Below are 15 crystals of space group I4/mmm. For each, bulk modulus, elastic constant C44 and Young's modulus were computed with r2SCAN in VASP.

| crystal | bulk modulus (GPa) | C44 (GPa) | Young's modulus (GPa) |
|---|---|---|---|
| ThRu2Ge2 | 164 | 76.75 | 201.69 |
| Al4Co2AgRu | 182 | 117.85 | 257.08 |
| Y2GaN3 | 162 | 117.04 | 268.27 |
| V2Sn | 160 | 97.68 | 199.77 |
| Bi2SeO2 | 87 | 8.88 | 72.58 |
| HfH2 | 158 | 40.69 | 72.88 |
| V2Ga | 171 | 116.78 | 234.37 |
| Ca4As2O | 62 | 41.52 | 110.18 |
| K5Sr2P3 | 22 | 12.64 | 33.46 |
| Si | 89 | 55.71 | 128.96 |
| HfAl3 | 116 | 101.54 | 221.37 |
| Ge | 66 | 41.39 | 100.75 |
| WSi2 | 234 | 219.38 | 480.12 |
| VAl3 | 132 | 115.75 | 260.97 |
| Ca4Bi2O | 50 | 28.41 | 82.78 |

The elastic constant C44 of WSi2 is the highest here, at 219.38 GPa. That of Bi2SeO2 is the lowest, at 8.88 GPa. Where the elastic constant C44 is higher, the Young's modulus is mostly higher too. One exception is Al4Co2AgRu. Its elastic constant C44 is higher than that of Y2GaN3, 117.85 GPa against 117.04 GPa. Yet its Young's modulus is lower, 257.08 GPa against 268.27 GPa. The mean elastic constant C44 is 26.27 GPa for the 3 crystals that contain oxygen, and 92.77 GPa for the rest.